## Table of mean nearest-neighbour distance and band gap for single layers that contain selenium

For 8 single layers that contain selenium, this entry gives mean nearest-neighbour distance and band gap as obtained from r2SCAN calculations in GPAW.

| crystal | mean nearest-neighbour distance (Å) | band gap (eV) |
|---|---|---|
| TaMoSe3S | 2.49 | 0.000 |
| AlInTeSe | 2.57 | 1.798 |
| ReTeSe | 2.57 | 0.000 |
| Zr4SeS7 | 2.57 | 1.399 |
| InAuSe2 | 2.58 | 0.000 |
| NbSnSe4 | 2.63 | 0.000 |
| Sn3TeSe4S | 2.69 | 0.421 |
| Ge3Bi3Sb2AsSe12 | 2.72 | 0.189 |

No clear relation between band gap and mean nearest-neighbour distance appears in this table. Of the crystals listed, Ge3Bi3Sb2AsSe12 has the largest mean nearest-neighbour distance, 2.72 Å, and TaMoSe3S the smallest, 2.49 Å.